Listed below are 11 crystals of space group P-6m2. Their maximum zone-centre phonon frequency without LO shift, longitudinal speed of sound and Poisson's ratio were calculated in Quantum ESPRESSO with PBEsol.

| crystal | max. phonon at Γ, no LO shift (cm⁻¹) | longitudinal speed of sound (km/s) | Poisson's ratio |
|---|---|---|---|
| TaVN2 | 652.09 | 7.828 | 0.21 |
| Fe3N | 563.23 | 6.990 | 0.29 |
| Ta2MoN3 | 598.99 | 6.916 | 0.26 |
| ScV2BrN2 | 532.43 | 6.783 | 0.31 |
| NiRu3 | 283.71 | 6.662 | 0.28 |
| W2MoN3 | 504.14 | 6.615 | 0.31 |
| LaYO3 | 609.11 | 5.879 | 0.34 |
| Al3Rh | 350.35 | 5.546 | 0.37 |
| Al3Ag | 301.77 | 5.394 | 0.33 |
| Ca3Te2Se | 254.78 | 4.226 | 0.26 |
| Sr3Te2Se | 172.23 | 3.696 | 0.26 |

Of all entries, TaVN2 has the highest maximum zone-centre phonon frequency without LO shift and Sr3Te2Se the lowest maximum zone-centre phonon frequency without LO shift, with 652.09 cm⁻¹ and 172.23 cm⁻¹. Crystals with a higher longitudinal speed of sound mostly have a higher maximum zone-centre phonon frequency without LO shift. An exception is ScV2BrN2: its longitudinal speed of sound is higher than that of LaYO3 (6.783 km/s against 5.879 km/s), yet its maximum zone-centre phonon frequency without LO shift is lower (532.43 cm⁻¹ against 609.11 cm⁻¹).